Gap between filled and empty levels and maximum atomic spin moment computed for hydrogen-doped crystals

Calculations with r2SCAN in the unnamed code give the gap between filled and empty levels and maximum atomic spin moment of the 8 hydrogen-doped crystals shown in the table.

| crystal | crystal structure | defect | gap between filled and empty levels (eV) | max. spin moment of an atom (μB) |
|---|---|---|---|---|
| SiO2 | C2/c | H-doped, cell of 36 atoms | 2.25 | 0.140 |
| TiO2 | P4_2/mnm | H-doped, cell of 24 atoms | 0.00 | 0.182 |
| GeO2 | P4_12_12 | H-doped, cell of 24 atoms | 1.39 | 0.142 |
| ThO2 | fluorite | H-doped, cell of 24 atoms | 0.00 | 0.048 |
| Nb2O5 | C2/c | H-doped, cell of 28 atoms | 0.17 | 0.296 |
| Li2O | antifluorite | H-doped, cell of 48 atoms | 0.00 | 0.027 |
| NiO | rock salt | H-doped, cell of 32 atoms | 0.00 | 1.695 |
| Si2N2O | Cmc2_1 | H-doped, cell of 60 atoms | 1.44 | 0.115 |

The maximum atomic spin moment and the gap between filled and empty levels show no clear relation in this table.